## Calculated volume per atom and Poisson's ratio for crystals that contain titanium

The following table gives volume per atom and Poisson's ratio for 7 crystals that contain titanium, as calculated by UPET at the PET-OMat-S level.

```
crystal      structure  volume per atom (Å³)  Poisson's ratio
Ba2ZrTiO6         P4mm                14.226            0.237
HfTiNbRuN4        P2/m                10.616            0.331
Zr2TiPdSi4          Pm                16.331            0.335
TiNbGe2           Pmmm                16.686            0.335
Ti2NbN3         I4/mmm                10.152            0.289
K2Li2HfTiN4      I-42m                16.526            0.349
TiNb2VO8          C2/m                11.589            0.313
```

The largest value of volume per atom belongs to TiNbGe2 (16.686 Å³), the smallest to Ti2NbN3 (10.152 Å³). The data show a general tendency for volume per atom to increase as Poisson's ratio increases. HfTiNbRuN4 departs from the tendency relative to Ba2ZrTiO6: Poisson's ratio 0.331 against 0.237, volume per atom 10.616 Å³ against 14.226 Å³. Its volume per atom is thus smaller although its Poisson's ratio is higher.